# Density and mean nearest-neighbour distance across crystals that contain molybdenum

Below are 11 crystals that contain molybdenum with their density and mean nearest-neighbour distance, each calculated with MS2 using VASP.

\begin{tabular}{lrrr}
\hline
crystal & structure & density (g/cm³) & mean nearest-neighbour distance (Å) \\
\hline
TaMo & CsCl type & 13.989 & 2.77 \\
ZrMoN2 & P4/mmm & 8.112 & 2.22 \\
MoSnSe4 & I-4 & 4.712 & 2.40 \\
W3Mo2 & Fmmm & 15.757 & 2.73 \\
NbMo2 & P4/mmm & 9.725 & 2.75 \\
CoCuMo6 & Pm-3 & 10.114 & 2.49 \\
FeMo2 & CdI2 type & 9.571 & 2.59 \\
Ta2MoO8 & Cmm2 & 6.388 & 1.87 \\
ZrWMo4N6 & P3m1 & 10.001 & 2.17 \\
CrAlMo4N6 & R3 & 8.009 & 2.07 \\
MoGe2 & I4/mmm & 9.027 & 2.66 \\
\hline
\end{tabular}

The mean nearest-neighbour distance is largest for TaMo (2.77 Å) and smallest for Ta2MoO8 (1.87 Å). Where the mean nearest-neighbour distance is larger, the density is mostly higher as well. MoGe2 runs against this: its mean nearest-neighbour distance is larger than that of ZrWMo4N6 (2.66 Å against 2.17 Å), but its density is lower (9.027 g/cm³ against 10.001 g/cm³).